## Density of states near the Fermi level and change in volume per atom of yttrium-doped crystals

The table collects PBEsol results from the unnamed code for the density of states near the Fermi level and change in volume per atom of 14 yttrium-doped crystals.

```
crystal	crystal structure	defect	DOS within 0.4 eV of the Fermi level (states/eV per atom)	change in volume (%)
GdCo5	P6/mmm	Y-doped, cell of 36 atoms	1.5	-0.1
CeCo2Si2	I4/mmm	Y-doped, cell of 25 atoms	1.2	-0.6
Zr2Hf3Sn	Pmm2	Y-doped, cell of 24 atoms	1.0	1.0
Ru	hcp	Y-doped, cell of 36 atoms	0.8	2.0
EuCd2As2	P-3m1	Y-doped, cell of 30 atoms	0.6	-0.8
ThSbTe	P4/nmm	Y-doped, cell of 24 atoms	0.5	-0.6
SrNb3O6	R3m	Y-doped, cell of 70 atoms	0.4	-0.2
LuS	rock salt	Y-doped, cell of 32 atoms	0.4	0.6
HfPt3	P6_3/mmc	Y-doped, cell of 32 atoms	0.3	0.7
ThWB4	Cmmm	Y-doped, cell of 24 atoms	0.3	-1.5
CaB3C3	R3m	Y-doped, cell of 28 atoms	0.3	1.1
BaMg2Zn2Si3	P-4m2	Y-doped, cell of 32 atoms	0.2	-2.5
LuH2	fluorite	Y-doped, cell of 24 atoms	0.2	1.5
Zr3HfC4	Cmmm	Y-doped, −2.4% biaxial strain in the (110) plane, cell of 32 atoms	0.2	0.7
```

With 2.0 %, Y-doped Ru tops the table in change in volume per atom, and Y-doped BaMg2Zn2Si3 comes last with -2.5 %. The change in volume per atom and the density of states near the Fermi level show no clear relation in this table.